### Table of density of states near the Fermi level, band gap and surface energy for films that contain aluminium

We consider 7 films that contain aluminium. For each of them, density of states near the Fermi level, band gap and surface energy were calculated with r2SCAN+D3(BJ)-ATM, using the unnamed plane-wave code.

```
crystal         crystal structure    film  DOS within 0.2 eV of the Fermi level (states/eV per atom)  band gap (eV)  surface energy (J/m²)
AlB2(10-11)                P6/mmm  14.2 Å                                                        0.1          0.000                   1.74
Al2Cu(010)                   Cmcm  17.5 Å                                                        0.3          0.000                   1.45
Al3Pt2(10-10)               P-3m1   3.6 Å                                                        0.5          0.000                   2.28
HfAl(11-20)               WC type  10.7 Å                                                        0.5          0.000                   1.63
TiAl2Ag(110)               P4/mmm   8.1 Å                                                        0.6          0.000                   1.68
TiAl2(100)                   Cmmm   3.9 Å                                                        0.7          0.000                   2.06
ThLuAl6(11-20)              P-6m2   6.3 Å                                                        0.7          0.000                   1.60
```

For Al3Pt2(10-10) the surface energy is 2.28 J/m², the highest value in the table. For Al2Cu(010) it is 1.45 J/m², the lowest value. We look for a trend between the surface energy and the density of states near the Fermi level. This table shows none.